The table lists band gap and volume per atom for 17 crystals of space group I4/mcm, calculated with PBE in SIESTA 5.4.2. Mean atomic masses come directly from the formulas, not from the calculations.

```
crystal	band gap (eV)	volume per atom (Å³)	mean atomic mass (u)
LaAlO3	3.51	11.2	42.8
Ni2C	0.00	8.9	43.1
NaAuF4	1.80	14.7	49.3
KAuF4	2.11	18.0	52.0
LuYO3	2.06	14.2	62.4
SrHfO3	4.03	14.0	62.8
AgAuF4	0.74	15.5	63.5
Zn2Ag	0.00	17.2	79.5
KSn2Br5	2.31	32.8	84.5
CsPb2Cl5	3.74	30.4	90.6
Y5Ni2Bi	0.00	25.1	96.4
Ba5Si3	0.00	37.2	96.4
La5Si3	0.00	28.4	97.4
Y5Pd2Bi	0.00	26.5	108.3
CsPbBr3	1.93	41.7	116.0
TlS	0.00	26.1	118.2
Y5Pt2Bi	0.00	26.4	130.5
```

CsPbBr3 shows the largest volume per atom here (41.7 Å³), while Ni2C shows the smallest (8.9 Å³). A higher mean atomic mass mostly goes with a larger volume per atom.

An exception: TlS has the higher mean atomic mass (118.2 u against 84.5 u for KSn2Br5) but a smaller volume per atom (26.1 Å³ against 32.8 Å³). For the 3 entries that contain oxygen, the mean volume per atom comes to 13.1 Å³, compared with 24.9 Å³ for the rest.